# Linear thermal expansion coefficient at 300 K, heat capacity at 300 K and shear modulus for crystals that contain vanadium

Below are 20 crystals that contain vanadium with their linear thermal expansion coefficient at 300 K, heat capacity at 300 K and shear modulus. All values are calculated: PBEsol, run in Quantum ESPRESSO.

| crystal | structure | linear thermal expansion at 300 K (×10⁻⁶/K) | isobaric heat capacity at 300 K (J/(K·mol of atoms)) | shear modulus (GPa) |
|---|---|---|---|---|
| VPt2 | Immm | 8 | 24 | 134.4 |
| VPt | P4/mmm | 8 | 24 | 159.1 |
| VMo | Cmmm | 6 | 23 | 83.6 |
| VMo3 | Fm-3m | 5 | 23 | 112.3 |
| VP | NiAs type | 8 | 21 | 114.5 |
| Rb3VO8 | I-42m | 36 | 21 | 15.2 |
| Sr2VAlO6 | Fm-3m | 10 | 20 | 119.6 |
| VInO4 | Cmcm | 5 | 19 | 42.0 |
| ScVO4 | Cmcm | 5 | 18 | 47.3 |
| VGaO4 | Cmcm | 6 | 18 | 58.4 |
| TiVC2 | P4/mmm | 6 | 18 | 217.1 |
| Ti2VC3 | I4/mmm | 6 | 17 | 204.4 |
| TiVC2 | P-6m2 | 4 | 17 | 82.9 |
| Ta2VB6 | R-3m | 6 | 16 | 223.0 |
| VN | WC type | 4 | 16 | 281.8 |
| Nb2VB6 | R-3m | 6 | 16 | 223.1 |
| Hf2VB6 | R-3m | 5 | 16 | 236.6 |
| Zr2VB6 | R-3m | 5 | 16 | 226.5 |
| TiV2B6 | R-3m | 5 | 15 | 262.4 |
| Ti2VB6 | R-3m | 5 | 15 | 260.4 |

The shear modulus ranges from 15.2 GPa for Rb3VO8 to 281.8 GPa for VN. The shear modulus and the heat capacity at 300 K tend to move in opposite directions here.

One exception: VPt has a higher shear modulus than ScVO4, 159.1 GPa against 47.3 GPa, but its heat capacity at 300 K is higher, 24 J/(K·mol of atoms) against 18 J/(K·mol of atoms). Compare VMo and TiVC2 (P-6m2): shear modulus 83.6 GPa and 82.9 GPa, nearly equal. Heat capacity at 300 K 23 J/(K·mol of atoms) and 17 J/(K·mol of atoms), clearly apart. I split the table: 5 crystals contain oxygen, with a mean shear modulus of 56.5 GPa. The rest have a mean of 188.1 GPa. Ti2VB6 260.4 GPa, Zr2VB6 226.5 GPa, Hf2VB6 236.6 GPa: one element moves down the periodic table, and the shear modulus goes up and down.